Crystals of three elements and their calculated formation energy and density

Below are calculated values of the formation energy and density for 10 crystals of three elements, obtained with MACE-MPA-0 in MACE 0.3.16.

| crystal | structure | formation energy (eV/atom) | density (g/cm³) |
|---|---|---|---|
| MgSiN2 | I-42d | -1.20 | 3.085 |
| Al2CoNi | P3m1 | -0.14 | 5.502 |
| CoMoSi4 | P4/mmm | -0.27 | 5.897 |
| LiSiPb | P6_3/mmc | 0.14 | 6.177 |
| Ni3RuSi4 | Pm | -0.53 | 6.404 |
| Zr2CN | C2/m | -1.25 | 6.818 |
| CdPb2Se3 | P-3m1 | -0.54 | 7.610 |
| Nb4CrN5 | R-3m | -0.84 | 7.843 |
| MgMn2Ir | Ama2 | -0.03 | 9.257 |
| Fe4Co3Pt | Cmmm | -0.06 | 10.016 |

Within this table, the density and the formation energy show no clear relation to each other. Averaged over the 4 crystals that contain silicon, the density is 5.391 g/cm³, whereas the remaining crystals average 7.841 g/cm³.